Films that contain selenium: surface energy and mean nearest-neighbour distance

The table lists surface energy and mean nearest-neighbour distance for 10 films that contain selenium. All values were calculated with Stillinger-Weber in LAMMPS 22 Jul 2025.

<table>
<tr><th>crystal</th><th>crystal structure</th><th>film</th><th>surface energy (J/m²)</th><th>mean nearest-neighbour distance (Å)</th></tr>
<tr><td>ZnCdSe2(11-20)</td><td>R3m</td><td>8.4 Å</td><td>0.831</td><td>2.49</td></tr>
<tr><td>ZnHgSe2(11-20)</td><td>R3m</td><td>10.4 Å</td><td>0.689</td><td>2.50</td></tr>
<tr><td>Cd4SeS3(010)</td><td>Cm</td><td>10.6 Å</td><td>0.876</td><td>2.54</td></tr>
<tr><td>ZnCdTeSe(11-20)</td><td>R3m</td><td>8.8 Å</td><td>0.748</td><td>2.55</td></tr>
<tr><td>Zn2Cd3Se3S2(010)</td><td>Cm</td><td>8.3 Å</td><td>0.890</td><td>2.45</td></tr>
<tr><td>Zn3SeS2(010)</td><td>Imm2</td><td>11.6 Å</td><td>1.144</td><td>2.37</td></tr>
<tr><td>Hg4TeSeS2(010)</td><td>Cm</td><td>10.8 Å</td><td>0.522</td><td>2.58</td></tr>
<tr><td>Zn5Se2S3(11-20)</td><td>R3m</td><td>7.9 Å</td><td>1.067</td><td>2.37</td></tr>
<tr><td>ZnSe(110)</td><td>zinc blende</td><td>8.1 Å</td><td>0.950</td><td>2.45</td></tr>
<tr><td>Cd3SeS2(11-20)</td><td>P3m1</td><td>8.5 Å</td><td>0.861</td><td>2.54</td></tr>
</table>

For surface energy, Zn3SeS2(010) leads with 1.144 J/m². Hg4TeSeS2(010) comes last with 0.522 J/m². The surface energy and the mean nearest-neighbour distance tend to move in opposite directions. Crystals with a higher surface energy mostly have a smaller mean nearest-neighbour distance. Not every pair fits. For Cd4SeS3(010), the surface energy is 0.876 J/m², higher than the 0.831 J/m² of ZnCdSe2(11-20). Its mean nearest-neighbour distance of 2.54 Å is larger than the 2.49 Å of ZnCdSe2(11-20).